We run LAMMPS with EAM on 13 films with (100) faces and report their calculated mean nearest-neighbour distance and surface energy in the table.

```
crystal        crystal structure    film  mean nearest-neighbour distance (Å)  surface energy (J/m²)
Fe3Ni2Pt(100)               C2/m  11.5 Å                                2.492                  2.138
Fe3Co2Ni(100)               Cmmm   5.8 Å                                2.431                  1.698
CoCu(100)                   C2/m   4.0 Å                                2.485                  1.718
MgPb(100)                   Pmma  10.7 Å                                3.235                  0.435
AuPd(100)                 P4/nmm   4.3 Å                                2.639                  1.469
FeNi(100)                 P4/nmm   6.2 Å                                2.413                  1.972
MgAl2(100)                  Cmcm   4.2 Å                                2.874                  0.830
AlPb(100)                   C2/m  15.8 Å                                2.969                  0.497
FeNi3(100)                  Pmmn   6.0 Å                                2.427                  1.573
NiPd(100)                   C2/m   8.7 Å                                2.556                  1.552
FeCo(100)                   Cmmm   7.1 Å                                2.434                  2.001
TiTa(100)                   Cmmm   6.5 Å                                2.778                  1.931
Ag3Pd(100)                I4/mmm   4.1 Å                                2.750                  1.115
```

The table places MgPb(100) at the top in mean nearest-neighbour distance, with 3.235 Å, and FeNi(100) at the bottom, with 2.413 Å. A larger mean nearest-neighbour distance tends to go with a lower surface energy in this set. Fe3Ni2Pt(100) and FeNi3(100) run against this tendency: Fe3Ni2Pt(100) has the larger mean nearest-neighbour distance of the two (2.492 Å against 2.427 Å), yet its surface energy, 2.138 J/m², is higher than that of FeNi3(100), 1.573 J/m².